**Values of ionisation energy and electron affinity calculated for films with (100) faces**

The table lists the calculated ionisation energy and electron affinity of 9 films with (100) faces. All values were obtained with vdW-DF-cx in SIESTA 5.4.2. All calculations were performed on structures previously relaxed with PBEsol.

| crystal | crystal structure | film | ionisation energy (eV) | electron affinity (eV) |
|---|---|---|---|---|
| La2Si3N4O3(100) | P-42_1m | 11.7 Å | 4.0 | 2.03 |
| HfO2(100) | P4_2/nmc | 5.3 Å | 4.5 | 1.91 |
| BiAs(100) | C2/m | 3.6 Å | 4.6 | 4.52 |
| AlIn4As3P2(100) | I-4m2 | 4.2 Å | 5.2 | 3.51 |
| Ga3AsP2(100) | Cmc2_1 | 5.8 Å | 5.4 | 4.42 |
| NaNiO2(100) | C2/m | 5.0 Å | 6.3 | 6.09 |
| ZrO2(100) | Pca2_1 | 10.5 Å | 7.1 | 3.61 |
| NbAlO4(100) | C2/m | 17.4 Å | 7.6 | 4.50 |
| MgTaNbO6(100) | P-42_1m | 4.7 Å | 7.8 | 4.81 |

Where the ionisation energy is higher, the electron affinity is mostly larger too. This trend is not followed by ZrO2(100) and BiAs(100). For ZrO2(100), the ionisation energy is 7.1 eV and the electron affinity is 3.61 eV, while for BiAs(100) they are 4.6 eV and 4.52 eV. Thus the ionisation energy of ZrO2(100) is higher, but its electron affinity is smaller. With 7.8 eV, MgTaNbO6(100) has the highest ionisation energy of all crystals in the table, whereas the ionisation energy of La2Si3N4O3(100) is lowest, at 4.0 eV.